Calculated values of bulk modulus, volume per atom and Young's modulus are given below for 9 crystals of space group Amm2. All were obtained with MACE-MPA-0 using MACE 0.3.16.

| crystal | bulk modulus (GPa) | volume per atom (Å³) | Young's modulus (GPa) |
|---|---|---|---|
| Sc3Zr3FeTe2 | 75 | 21.475 | 94.5 |
| ZnCoCu4Pb2Se8 | 48 | 24.267 | 32.3 |
| Ni5PdGe3 | 161 | 12.568 | 130.2 |
| Zr4MnAl7 | 116 | 17.434 | 175.9 |
| TaVN2 | 298 | 9.906 | 326.8 |
| AlCd2AgTe4 | 35 | 34.426 | 31.3 |
| Li6SbAs | 34 | 17.995 | 65.7 |
| TiNbSi4 | 159 | 14.609 | 231.0 |
| Co7Rh | 207 | 11.433 | 246.3 |

- The Young's modulus is mostly lower where the volume per atom is larger.
- This tendency is not followed by Sc3Zr3FeTe2 and Li6SbAs. Although Sc3Zr3FeTe2 has the larger volume per atom (21.475 Å³ against 17.995 Å³), its Young's modulus is higher (94.5 GPa against 65.7 GPa).
- The largest volume per atom in the table is found for AlCd2AgTe4 (34.426 Å³), the smallest for TaVN2 (9.906 Å³).

Some of these crystals exist only on paper, and calculations of this kind do not show whether all of them can be made.